We calculated the Young's modulus, longitudinal speed of sound and Poisson's ratio of 10 crystals of space group P-1 with SevenNet-0, using SevenNet 0.13.0. The table shows the results. Calculations of this kind cannot tell whether every crystal in this list can actually be made. Some are known only on paper.

\begin{tabular}{lrrr}
\hline
crystal & Young's modulus (GPa) & longitudinal speed of sound (km/s) & Poisson's ratio \\
\hline
Hf2SiGeO8 & 272 & 6.8 & 0.28 \\
VCrB2 & 270 & 8.4 & 0.34 \\
HfTiTaNbO8 & 176 & 6.3 & 0.35 \\
Y4TiNi3O12 & 144 & 6.0 & 0.32 \\
VBi2SbO8 & 136 & 4.8 & 0.28 \\
KNaGa2O4 & 128 & 6.2 & 0.31 \\
Mg4Zn2CoNiF16 & 95 & 5.9 & 0.31 \\
Sr5P3O12 & 68 & 4.6 & 0.33 \\
Ta4S5O5 & 39 & 3.5 & 0.34 \\
Cs3Mg3Br5Cl4 & 21 & 2.8 & 0.30 \\
\hline
\end{tabular}

The highest Young's modulus belongs to Hf2SiGeO8, at 272 GPa, while Cs3Mg3Br5Cl4 has the lowest, at 21 GPa. Crystals with a higher longitudinal speed of sound mostly have a higher Young's modulus as well. VCrB2 goes against this tendency: its longitudinal speed of sound is higher than that of Hf2SiGeO8 (8.4 km/s against 6.8 km/s), yet its Young's modulus is lower (270 GPa against 272 GPa).